### Data for point defects in crystals that contain nitrogen: defect formation energy, maximum atomic spin moment and maximum gap near the Fermi level

Listed below are the defect formation energy, maximum atomic spin moment and maximum gap near the Fermi level of 8 point defects in crystals that contain nitrogen. All values were obtained from calculations with PBE in SIESTA 5.4.2.

| crystal | crystal structure | defect | defect formation energy (eV) | max. spin moment of an atom (μB) | max. gap near the Fermi level (eV) |
|---|---|---|---|---|---|
| TiSiN2O | Cc | Li interstitial, cell of 31 atoms | -0.86 | 0.317 | 2.37 |
| YSc2Al3N6 | Cm | Al vacancy (6-fold site), cell of 23 atoms | 5.69 | 0.401 | 0.82 |
| CaCN2 | R-3m | C-on-N antisite, cell of 32 atoms | 4.13 | 0.417 | 3.12 |
| Al2GaN3 | Cm | Ga vacancy (site 2 of 2), cell of 35 atoms | 7.05 | 0.555 | 2.29 |
| AlGaIn2N4 | Pm | Al vacancy, cell of 31 atoms | 8.85 | 0.674 | 0.45 |
| AlGaInN3 | Pmm2 | Ga vacancy, cell of 23 atoms | 6.96 | 0.714 | 0.32 |
| AlBN2 | Cm | B vacancy (site 1 of 2), cell of 31 atoms | 7.77 | 0.757 | 1.40 |
| Si3Ge3N8 | Pm | Ge vacancy (site 3 of 3), cell of 27 atoms | 8.32 | 0.769 | 2.32 |

- The lowest defect formation energy is obtained for the Li interstitial in TiSiN2O, with -0.86 eV, and the highest for the Al vacancy in AlGaIn2N4, with 8.85 eV.
- A larger maximum atomic spin moment tends to go with a higher defect formation energy in this table.
- This does not hold for the B vacancy in AlBN2 and the Al vacancy in AlGaIn2N4. The maximum atomic spin moment of the B vacancy in AlBN2 is larger (0.757 μB against 0.674 μB), but its defect formation energy is lower (7.77 eV against 8.85 eV).
- Averaged over the 5 crystals that contain aluminium, the defect formation energy is 7.26 eV, and averaged over the others, 3.86 eV.

For the defect energies, neutral defects were assumed, and atoms were taken as exchanged with the pure elements.